The table below lists the mean nearest-neighbour distance and formation energy of 12 crystals that contain copper, as calculated with r2SCAN in GPAW. No calculation was needed for the mean atomic mass, which was derived from the formula of each crystal.

```
crystal,structure,mean atomic mass (u),mean nearest-neighbour distance (Å),formation energy (eV/atom)
LiGa2CuSe4,I-4,65.7,2.4358,-0.8131
CuRh2Se4,spinel,83.6,2.4243,-0.4744
CuAg3Sn2,Immm,104.1,2.8046,0.1062
Ni2CuSn,Heusler,74.9,2.5634,-0.0949
CuAg2Sb,Pmn2_1,100.3,2.8090,0.1217
NiCu2,Immm,61.9,2.4922,0.0495
Cu2H3BrO3,R-3m,28.7,1.3470,-0.7873
ScCu2,I4/mmm,57.3,2.6636,-0.2663
MgCuO2,P2_1/m,30.0,1.9948,-1.7289
CuPt,P3m1,129.3,2.5946,-0.1195
CuAgHgSnTe4,I-4,125.1,2.6612,-0.1995
Cu3S4,Fd-3m,45.6,2.2686,-0.1090
```

On the whole, where the mean nearest-neighbour distance was larger, the mean atomic mass was higher too. One exception was ScCu2, whose mean nearest-neighbour distance of 2.6636 Å was larger than the 2.4243 Å of CuRh2Se4, while its mean atomic mass, 57.3 u, was lower than that of CuRh2Se4, 83.6 u. A further exception was CuAg2Sb: its mean nearest-neighbour distance of 2.8090 Å was larger than that of CuPt (2.5946 Å), yet its mean atomic mass (100.3 u) was lower than the 129.3 u found for CuPt. No crystal in the table exceeded CuAg2Sb in mean nearest-neighbour distance (2.8090 Å), and none fell below Cu2H3BrO3 (1.3470 Å).

Whether every one of these crystals could be synthesised was not addressed by the calculations. Some were known only as hypothetical structures.